**Results for films with (110) faces: band gap and ionisation energy**

Below are calculated values of band gap and ionisation energy for 9 films with (110) faces. All calculations used HSE06 in VASP. The crystal structures were relaxed beforehand with a different method, r2SCAN.

```
crystal,crystal structure,film,band gap (eV),ionisation energy (eV)
HgTe(110),zinc blende,6.9 Å,1.37,5.33
GaCuSe2(110),I-42d,4.0 Å,3.07,6.32
V2Zn2O7(110),C2/m,5.0 Å,3.98,8.80
ScAsO4(110),I4_1/amd,9.5 Å,5.32,9.06
GaSb(110),zinc blende,13.0 Å,1.08,4.86
Mg2Si(110),antifluorite,6.7 Å,0.29,4.26
SnSe(110),rock salt,8.4 Å,1.22,4.85
In2SbAs(110),I-42d,8.9 Å,1.36,5.09
InAgSe2(110),I-42d,6.4 Å,2.28,6.28
```

Crystals with a larger band gap mostly have a higher ionisation energy as well. One exception is SnSe(110) against GaSb(110): SnSe(110) has the larger band gap (1.22 eV against 1.08 eV), yet its ionisation energy is lower (4.85 eV against 4.86 eV). ScAsO4(110) has the largest band gap in the table, 5.32 eV, and Mg2Si(110) the smallest, 0.29 eV.